Transverse speed of sound, elastic constant C44 and lattice parameter a of 17 crystals of the Cu3Au type, from PET-OMat-S calculations in UPET 0.3.1.

| crystal | transverse speed of sound (km/s) | C44 (GPa) | a (Å) |
|---|---|---|---|
| Li3Cu | 1.75 | 14.46 | 3.9183 |
| LaBi3 | 1.49 | 24.06 | 5.0214 |
| La3Pb | 1.53 | 25.56 | 5.0816 |
| ZnAu3 | 1.04 | 26.91 | 4.0960 |
| MgAg3 | 1.80 | 38.10 | 4.1564 |
| CuAg3 | 1.60 | 39.85 | 4.0311 |
| AuPt3 | 1.38 | 58.38 | 4.0110 |
| Fe3Sb | 2.43 | 65.69 | 3.7934 |
| YNi3 | 2.66 | 68.73 | 3.8459 |
| ZrAl3 | 3.92 | 73.56 | 4.1089 |
| NiPt3 | 2.01 | 93.00 | 3.8726 |
| CoPt3 | 2.10 | 101.56 | 3.8824 |
| Co3Ni | 3.26 | 140.35 | 3.5114 |
| PdRu3 | 3.59 | 188.61 | 3.8327 |
| VRh3 | 3.73 | 191.40 | 3.8003 |
| HfIr3 | 2.79 | 200.63 | 3.9653 |
| FeIr3 | 2.91 | 202.05 | 3.8179 |

Mostly, a crystal with a higher elastic constant C44 also has a higher transverse speed of sound. Against the trend, HfIr3 has a higher elastic constant C44 than ZrAl3, 200.63 GPa against 73.56 GPa, while its transverse speed of sound of 2.79 km/s is lower than the 3.92 km/s of ZrAl3.

A further exception: although the elastic constant C44 of AuPt3 (58.38 GPa) is higher than that of Li3Cu (14.46 GPa), the transverse speed of sound of AuPt3 (1.38 km/s) is lower than that of Li3Cu (1.75 km/s). The highest transverse speed of sound belongs to ZrAl3 at 3.92 km/s, the lowest transverse speed of sound to ZnAu3 at 1.04 km/s.